The following 10 crystals of space group P4/mmm were calculated with PBE+U in VASP 6.6.1, and the table reports their maximum atomic spin moment and degree of spin polarisation near the Fermi level. Structural relaxation was carried out beforehand with PBE, and the resulting structures were used without further change. The mean atomic mass given in the table is derived from the composition alone.

\begin{tabular}{lrrr}
\hline
crystal & max. spin moment of an atom (μB) & degree of spin polarisation (\%) & mean atomic mass (u) \\
\hline
La2AlFeSe6 & 3.54 & 13.07 & 83 \\
La2AlFeS6 & 3.70 & 34.87 & 55 \\
La2AlRuO6 & 0.63 & 36.40 & 50 \\
Ba2MnCoO6 & 3.14 & 44.38 & 48 \\
La2VFeO6 & 4.36 & 50.57 & 48 \\
La2VRuO6 & 1.54 & 68.15 & 53 \\
Ba2MnCrO6 & 3.48 & 92.60 & 48 \\
Sr2NbVO6 & 1.77 & 94.07 & 42 \\
La2VMnO6 & 4.02 & 100.00 & 48 \\
La2VCrO6 & 2.78 & 100.00 & 48 \\
\hline
\end{tabular}

- Averaged over the 3 crystals that contain aluminium, the degree of spin polarisation near the Fermi level is 28.11 %. The remaining crystals average 78.54 %.
- Taken as a whole, the entries with a higher mean atomic mass show a lower degree of spin polarisation near the Fermi level in most cases.
- La2VRuO6 and Ba2MnCoO6 run counter to this tendency. La2VRuO6 has the higher mean atomic mass of the two, 53 u against 48 u, but a higher degree of spin polarisation near the Fermi level, 68.15 % against 44.38 %.